**Computed mean nearest-neighbour distance, Fermi velocity and density for crystals that contain selenium**

For 10 crystals that contain selenium, the mean nearest-neighbour distance, Fermi velocity and density given here were obtained from WC calculations carried out with SIESTA.

```json
[
  {"crystal": "Cd2TeSe", "structure": "P4/mmm", "mean nearest-neighbour distance (Å)": 2.9230, "mean Fermi velocity (×10⁵ m/s)": 4.58, "density (g/cm³)": 7.171},
  {"crystal": "AgTe2Se", "structure": "I4/mmm", "mean nearest-neighbour distance (Å)": 2.9134, "mean Fermi velocity (×10⁵ m/s)": 7.48, "density (g/cm³)": 7.172},
  {"crystal": "CdSe", "structure": "rock salt", "mean nearest-neighbour distance (Å)": 2.8117, "mean Fermi velocity (×10⁵ m/s)": 4.23, "density (g/cm³)": 7.148},
  {"crystal": "ScSe", "structure": "rock salt", "mean nearest-neighbour distance (Å)": 2.7162, "mean Fermi velocity (×10⁵ m/s)": 6.53, "density (g/cm³)": 5.134},
  {"crystal": "ZnSe", "structure": "rock salt", "mean nearest-neighbour distance (Å)": 2.6622, "mean Fermi velocity (×10⁵ m/s)": 4.44, "density (g/cm³)": 6.352},
  {"crystal": "Zn2SeS", "structure": "R-3m", "mean nearest-neighbour distance (Å)": 2.5678, "mean Fermi velocity (×10⁵ m/s)": 3.80, "density (g/cm³)": 5.783},
  {"crystal": "NiSe", "structure": "NiAs type", "mean nearest-neighbour distance (Å)": 2.4894, "mean Fermi velocity (×10⁵ m/s)": 3.99, "density (g/cm³)": 7.510},
  {"crystal": "CoSe", "structure": "NiAs type", "mean nearest-neighbour distance (Å)": 2.4478, "mean Fermi velocity (×10⁵ m/s)": 3.05, "density (g/cm³)": 7.883},
  {"crystal": "CsGaSeO", "structure": "Pmm2", "mean nearest-neighbour distance (Å)": 2.2978, "mean Fermi velocity (×10⁵ m/s)": 3.38, "density (g/cm³)": 4.878},
  {"crystal": "GaCuSeO", "structure": "R3m", "mean nearest-neighbour distance (Å)": 2.1271, "mean Fermi velocity (×10⁵ m/s)": 3.02, "density (g/cm³)": 5.788}
]
```

The mean nearest-neighbour distance and the Fermi velocity tend to rise together: where the mean nearest-neighbour distance is larger, the Fermi velocity is mostly higher too. Cd2TeSe and AgTe2Se go against this: Cd2TeSe has the larger mean nearest-neighbour distance of the two (2.9230 Å against 2.9134 Å), yet its Fermi velocity is lower (4.58 ×10⁵ m/s against 7.48 ×10⁵ m/s). The Fermi velocity is highest for AgTe2Se, at 7.48 ×10⁵ m/s, and lowest for GaCuSeO, at 3.02 ×10⁵ m/s.